### Point defects in crystals that contain oxygen: calculated maximum atomic spin moment and change in volume per atom

All entries in the table below, the maximum atomic spin moment and change in volume per atom of 10 point defects in crystals that contain oxygen, are results of calculations with PBE+D3(BJ) performed in VASP 6.6.1.

\begin{tabular}{lrrrr}
\hline
crystal & crystal structure & defect & max. spin moment of an atom (μB) & change in volume (\%) \\
\hline
HgO & P3\_221 & N-doped, −0.75\% biaxial strain in the (0001) plane, cell of 24 atoms & 0.5 & -0.09 \\
VWO4 & P-6m2 & N-doped, cell of 24 atoms & 0.7 & 0.21 \\
AlInO3 & R3m & 8.33\% N & 0.4 & 0.82 \\
MgZnO2 & Pmma & Mn-doped, cell of 32 atoms & 4.3 & 0.61 \\
SbOF & Pnma & Se-doped, cell of 24 atoms & 0.4 & 6.06 \\
CrO3 & Ama2 & 12.5\% Ta & 0.5 & 0.81 \\
Sb2O5 & Cmcm & N-doped, cell of 42 atoms & 0.5 & 0.42 \\
CaH2O2 & P-3m1 & N-doped, cell of 30 atoms & 0.6 & 1.03 \\
NiO2 & P-3m1 & Cu-doped, −0.5\% biaxial strain in the (0001) plane, cell of 27 atoms & 0.4 & -0.39 \\
ZrO2 & CdI2 type & 16.7\% N & 0.5 & 0.09 \\
\hline
\end{tabular}

In this set, no crystal exceeds Se-doped SbOF in change in volume per atom (6.06 %), and none falls below Cu-doped NiO2 (-0.39 %). In this table, the maximum atomic spin moment and the change in volume per atom show no clear relation to each other.